I calculated the volume per atom and density of 10 crystals that contain arsenic with PBEsol, using VASP, and collected the results in the following table. The mean atomic mass in the table was not a result of the calculations but followed directly from the formula of each crystal.

```
crystal      structure  mean atomic mass (u)  volume per atom (Å³)  density (g/cm³)
Al7InAs8         F-43m                 56.44                  23.5             3.98
CsAsH4          P4/mmm                 35.31                  13.5             4.33
InAs             I-4m2                 94.87                  27.7             5.70
Al3Ga5As8          R3m                 64.31                  22.8             4.69
Na3AsF6          Fm-3m                 25.79                  14.8             2.90
ZrAs2             Pnma                 80.36                  18.6             7.16
Li3AsF6          Fm-3m                 20.97                  12.3             2.83
AuAs              Imm2                135.95                  23.6             9.56
MnAs       zinc blende                 64.93                  20.9             5.15
GaSbAs2          P-4m2                 85.33                  27.3             5.18
```

The density ranged from 2.83 g/cm³ for Li3AsF6 to 9.56 g/cm³ for AuAs. I found that a higher density usually went together with a higher mean atomic mass. An exception to this was CsAsH4: its density (4.33 g/cm³) was higher than that of Al7InAs8 (3.98 g/cm³), but its mean atomic mass (35.31 u) was lower than that of Al7InAs8 (56.44 u). The atoms of Al7InAs8 took up more room than those of CsAsH4 (23.5 Å³ against 13.5 Å³ per atom), which made Al7InAs8 less dense even though its atoms were heavier.